## Calculated minimum optical phonon frequency and formation energy for crystals of space group P-3m1

Here are minimum optical phonon frequency and formation energy for 18 crystals of space group P-3m1. All values come from SevenNet-0 calculations run in SevenNet.

| crystal | min. optical phonon at Γ (cm⁻¹) | formation energy (eV/atom) |
|---|---|---|
| Ba3HfTi2O9 | −132.99 | −3.2214 |
| Li2ScAlO4 | −156.95 | −2.6474 |
| TiNb2O6 | 107.72 | −2.5122 |
| Sc2GaInO6 | 56.52 | −2.5107 |
| ScAlAg2O4 | 42.35 | −2.0979 |
| Zr2HfS6 | 63.05 | −1.3861 |
| Sr2ZrGeS6 | −95.38 | −1.3073 |
| Sr2GeTe3 | −81.72 | −1.1548 |
| Ti4Ga2CN | 70.60 | −1.0535 |
| Nb4CN3 | 75.48 | −0.8236 |
| SrCd2As2 | 51.34 | −0.6377 |
| SrCd2P2 | 67.72 | −0.6130 |
| Hf3Mo3C2N4 | 45.93 | −0.5951 |
| Ni3PtSi2 | 88.85 | −0.5639 |
| Ni3PdSi2 | 111.03 | −0.5509 |
| Nb4BTe2C | −237.99 | −0.5471 |
| SrCd2Sb2 | 34.78 | −0.5212 |
| CoAu5Sn6 | 22.05 | −0.1706 |

Knowing the minimum optical phonon frequency here doesn't tell you much about the formation energy. The minimum optical phonon frequency drops steadily down the group: SrCd2P2 67.72 cm⁻¹, SrCd2As2 51.34 cm⁻¹, SrCd2Sb2 34.78 cm⁻¹.

In the phonon table below, any negative frequency is an imaginary frequency. Where one shows up, the structure isn't stable as it is.